The values in the following table are the mean nearest-neighbour distances of 7 crystals that contain sulfur. I obtained them from HSE06 calculations carried out in VASP 6.6.1. The mean atomic mass in the table is not a result of the calculations. It follows directly from the formula.

| crystal | mean nearest-neighbour distance (Å) | mean atomic mass (u) |
|---|---|---|
| CaAu2SiS4 (I222) | 2.2721 | 74 |
| Zn3Be2Se4S (R3m) | 2.3010 | 56 |
| AlAgS2 (I-42d) | 2.3377 | 50 |
| Mg2AlAgS4 (I-4) | 2.3475 | 39 |
| ScCuS2 (I-42d) | 2.3779 | 43 |
| MgZn2CdS4 (I-42m) | 2.3965 | 49 |
| Mg5TeS4 (I4/m) | 2.5381 | 38 |

The largest mean nearest-neighbour distance in the table belongs to Mg5TeS4 (2.5381 Å), the smallest to CaAu2SiS4 (2.2721 Å). Where one crystal has a higher mean atomic mass than another, its mean nearest-neighbour distance is usually smaller. MgZn2CdS4 has a higher mean atomic mass than Mg2AlAgS4 (49 u against 39 u), yet its mean nearest-neighbour distance is larger: 2.3965 Å against 2.3475 Å.